Calculated with PBE in the unnamed code, the maximum shift of a host atom and outward shift of the neighbours of 11 indium vacancies in crystals that contain indium are collected in the table below.

```
crystal     crystal structure                                               defect  max. shift of a host atom (Å)  mean outward shift of neighbours (Å)
GaInTe2                P4/mmm                         In vacancy, cell of 31 atoms                            0.0                                  0.02
YIn3               Cu3Au type                         In vacancy, cell of 31 atoms                            0.1                                 -0.05
YSc2In3N6                  Cm           In vacancy (site 2 of 3), cell of 23 atoms                            0.2                                  0.12
GaInN2                    R3m                         In vacancy, cell of 27 atoms                            0.2                                  0.08
InAgSe2                 I-42d                         In vacancy, cell of 31 atoms                            0.2                                 -0.14
Al2GaInO6                  R3                         In vacancy, cell of 39 atoms                            0.2                                  0.09
In4SbAsP2                Amm2  In vacancy (next to 2 As and 2 P), cell of 31 atoms                            0.3                                 -0.23
In4As3P                  Cmm2           In vacancy (site 4 of 4), cell of 31 atoms                            0.4                                 -0.28
Al3In2Sb5                 R3m           In vacancy (site 1 of 2), cell of 29 atoms                            0.5                                 -0.44
Zn2InAgSe4                 Cm                         In vacancy, cell of 31 atoms                            0.7                                 -0.28
In2PN                   P-4m2                         In vacancy, cell of 31 atoms                            0.8                                 -0.17
```

Of all entries, the In vacancy in YSc2In3N6 reaches the largest outward shift of the neighbours (0.12 Å) and the In vacancy in Al3In2Sb5 the smallest (-0.44 Å). As the maximum shift of a host atom increases, the outward shift of the neighbours mostly decreases. Compare the In vacancy in YSc2In3N6 with the In vacancy in GaInTe2: the maximum shift of a host atom is 0.2 Å against 0.0 Å, while the outward shift of the neighbours is 0.12 Å against 0.02 Å, so the In vacancy in YSc2In3N6 has the larger outward shift of the neighbours despite the larger maximum shift of a host atom.